Calculations with r2SCAN in the unnamed code gave the defect formation energy, density of states near the Fermi level and outward shift of the neighbours of 16 point defects in crystals that contain hafnium. The table below shows the results.

| crystal | crystal structure | defect | defect formation energy (eV) | DOS within 0.4 eV of the Fermi level (states/eV per atom) | mean outward shift of neighbours (Å) |
|---|---|---|---|---|---|
| ZrHf2C3 | P-3m1 | Zr vacancy, cell of 23 atoms | 9.7 | 0.28 | 0.102 |
| Hf6C5 | C2/m | Hf vacancy (site 1 of 2), cell of 32 atoms | 5.3 | 0.23 | 0.124 |
| HfPd3 | P6_3/mmc | Hf vacancy (site 2 of 2), cell of 31 atoms | 5.2 | 0.30 | -0.008 |
| HfTi2CN2 | Imm2 | Ti vacancy (site 2 of 2), cell of 29 atoms | 4.3 | 0.27 | 0.118 |
| Hf3Ti3C2N4 | Cm | Ti vacancy (next to 2 C and 4 N), cell of 35 atoms | 4.0 | 0.24 | 0.107 |
| HfTi4N5 | R-3m | Ti vacancy (site 1 of 2), cell of 39 atoms | 3.5 | 0.37 | 0.083 |
| Hf2Au | I4/mmm | Hf vacancy, −0.75% biaxial strain in the (001) plane, cell of 26 atoms | 3.5 | 0.59 | 0.007 |
| HfRe2 | P6_3/mmc | Re vacancy (site 1 of 2), cell of 35 atoms | 3.5 | 0.78 | -0.080 |
| Hf2Ni2Si3 | Cmcm | Si vacancy (6-fold site), cell of 27 atoms | 3.3 | 0.42 | 0.005 |
| ZrHfTaSe6 | – | Se vacancy (next to 2 Ta and 1 Zr), sheet, cell of 26 atoms | 2.6 | 0.33 | 0.427 |
| ZrHf3 | Pmm2 | Hf vacancy (site 3 of 3), cell of 31 atoms | 2.5 | 0.84 | -0.018 |
| ZrHfN2 | Pm | Hf vacancy (site 1 of 3), cell of 23 atoms | 2.4 | 0.25 | 0.119 |
| ZrHf2MoPb2 | Immm | Zr-on-Pb antisite, cell of 36 atoms | 2.0 | 0.65 | 0.006 |
| ZrHfNbN3 | Imm2 | Nb vacancy, cell of 29 atoms | 0.5 | 0.27 | 0.086 |
| Zr2HfTi2N5 | C2/m | Hf-on-Zr antisite, cell of 30 atoms | 0.0 | 0.36 | -0.031 |
| HfTaNb2C4 | P4mm | Hf-on-Ta antisite, cell of 32 atoms | -0.9 | 0.28 | 0.034 |

The density of states near the Fermi level and the outward shift of the neighbours tend to move in opposite directions. A higher density of states near the Fermi level usually goes with a smaller outward shift of the neighbours. The Se vacancy in ZrHfTaSe6 goes against this tendency when set beside the Nb vacancy in ZrHfNbN3. Its density of states near the Fermi level is higher (0.33 states/eV per atom against 0.27 states/eV per atom). Its outward shift of the neighbours is larger (0.427 Å against 0.086 Å). Only neutral defects are considered. The pure elements serve as the source and sink of the exchanged atoms.